The table below lists the volume per atom, density, formation energy and degree of spin polarisation near the Fermi level of 9 crystals that contain cobalt, all calculated with PBEsol in VASP.

```
crystal           volume per atom (Å³)  density (g/cm³)  formation energy (eV/atom)  degree of spin polarisation (%)
Mn5Co3 (I4/mmm)                  10.27            9.123                        0.00                                3
GaCoSn (I4mm)                    16.80            8.148                        0.04                                4
Al4Co2Pt (Cm)                    12.95            7.707                       −0.54                               16
MnCoNi6 (R-3m)                   10.71            9.030                        0.08                               37
CoPd3Ge2 (Amm2)                  14.39           10.069                       −0.14                               52
MnCoPd2 (C2/m)                   13.42           10.107                        0.07                               54
Co2Cu (P-3m1)                    10.68            9.402                        0.07                               56
Fe2CoRh (P4/mmm)                 11.97            9.488                        0.01                               65
CoPd (P4/mmm)                    12.67           10.834                        0.09                               76
```

Of all the crystals listed, CoPd has the highest degree of spin polarisation near the Fermi level and Mn5Co3 the lowest degree of spin polarisation near the Fermi level: 76 % and 3 %, respectively. Broadly, the crystals with a higher density are the ones with a higher degree of spin polarisation near the Fermi level, though there are exceptions. Mn5Co3 doesn't fit that tendency. Its density is higher than that of Al4Co2Pt (9.123 g/cm³ against 7.707 g/cm³), yet its degree of spin polarisation near the Fermi level is lower (3 % against 16 %). The 3 crystals that contain palladium have a mean degree of spin polarisation near the Fermi level of 61 %. The rest come to 30 %. Compare Mn5Co3 (density 9.123 g/cm³, degree of spin polarisation near the Fermi level 3 %) with MnCoNi6 (density 9.030 g/cm³, degree of spin polarisation near the Fermi level 37 %): close in the first, clearly apart in the second.